Here are 8 films with (010) faces. We calculated their ionisation energy and electron affinity with PBEsol, using SIESTA 5.4.2.

| crystal | crystal structure | film | ionisation energy (eV) | electron affinity (eV) |
|---|---|---|---|---|
| Ge2SnTe2Se(010) | Cm | 6.3 Å | 4.63 | 4.280 |
| BaHfAg2O4(010) | C2/m | 8.5 Å | 4.26 | 2.439 |
| Bi2O3(010) | P2_1/c | 8.1 Å | 4.95 | 2.847 |
| Ge5Te3S2(010) | Cm | 8.0 Å | 4.75 | 4.020 |
| RuTeSe(010) | Pmn2_1 | 18.5 Å | 4.51 | 4.461 |
| ZrHfO4(010) | Pc | 5.0 Å | 7.08 | 3.683 |
| Ge2SiN4(010) | P2_1/m | 4.5 Å | 5.92 | 5.424 |
| Mg2ZnHgSe4(010) | Cm | 10.5 Å | 5.86 | 3.958 |

Compare the electron affinity with the ionisation energy. There's no clear pattern in this table.